So we have 6 films that contain zinc. For each, the table shows the mean nearest-neighbour distance and minimum direct gap, calculated with vdW-DF-cx. The code was SIESTA.

```
crystal            crystal structure    film  mean nearest-neighbour distance (Å)  minimum direct gap (eV)
Sr2ZnCu2S2O2(100)             I4/mmm   7.9 Å                                2.250                      1.1
CaZnF4(010)                     Cmmm  10.6 Å                                2.091                      4.7
ZnO(001)                   rock salt  14.9 Å                                2.130                      2.3
ZnWO4(010)                      P2/c  17.5 Å                                1.877                      2.9
ZnSnP2(110)                    I-42d   4.0 Å                                2.401                      1.4
InGaZnO4(11-20)                  R3m   8.2 Å                                1.965                      1.5
```

- Put the mean nearest-neighbour distance next to the minimum direct gap. Mostly, when one goes up, the other goes down.
- Here's an exception. The mean nearest-neighbour distance of CaZnF4(010), 2.091 Å, is larger than the 1.877 Å of ZnWO4(010). Even so, the minimum direct gap of CaZnF4(010) is larger: 4.7 eV, where ZnWO4(010) has 2.9 eV.
- The mean nearest-neighbour distance runs from 1.877 Å for ZnWO4(010) up to 2.401 Å for ZnSnP2(110).